Computed values for crystals of three elements: band gap, density and mean nearest-neighbour distance

The table lists the band gap, density and mean nearest-neighbour distance of 13 crystals of three elements, calculated with rSCAN in VASP. Of the listed quantities, the mean atomic mass is the one that does not depend on the calculations, since the formula determines it.

| crystal | structure | band gap (eV) | density (g/cm³) | mean nearest-neighbour distance (Å) | mean atomic mass (u) |
|---|---|---|---|---|---|
| In2NiSn | P3m1 | 0.00 | 7.603 | 2.750 | 101.8 |
| SiGe5Sn4 | R3m | 0.00 | 5.235 | 2.575 | 86.6 |
| CuAu3Sn4 | P-3m1 | 0.00 | 10.761 | 2.730 | 141.2 |
| Y2Al8Co | P4/mmm | 0.00 | 3.846 | 2.732 | 41.1 |
| HfTiO4 | Pmmm | 2.26 | 7.030 | 1.998 | 48.4 |
| TaNbN2 | Pc | 0.61 | 11.479 | 2.215 | 75.5 |
| Co7NiSi8 | R3 | 0.00 | 6.814 | 2.298 | 43.5 |
| Al5Ni2Cu | Pm | 0.00 | 4.967 | 2.470 | 39.5 |
| GaIn2N3 | P3m1 | 0.27 | 6.657 | 2.048 | 56.9 |
| SiGeO4 | Cmmm | 3.87 | 5.326 | 1.802 | 27.5 |
| Sc3AuRh2 | P-3m1 | 0.00 | 8.463 | 2.780 | 89.6 |
| Ta2WMo | Heusler | 0.00 | 15.976 | 2.788 | 160.4 |
| Fe2Co21B6 | Fm-3m | 0.00 | 8.433 | 2.102 | 48.8 |

The highest density belongs to Ta2WMo, at 15.976 g/cm³. The lowest density belongs to Y2Al8Co, at 3.846 g/cm³. There is a general trend in the table. When the mean atomic mass is higher, the density is in most cases higher as well. The trend does not hold for SiGe5Sn4 and HfTiO4. Although SiGe5Sn4 has the higher mean atomic mass, 86.6 u compared with 48.4 u, its density of 5.235 g/cm³ is lower than that of HfTiO4, 7.030 g/cm³. Although the atoms of SiGe5Sn4 are heavier, SiGe5Sn4 is the less dense of the two, because its atoms take up more room: 27.5 Å³ per atom against 11.4 Å³ for HfTiO4.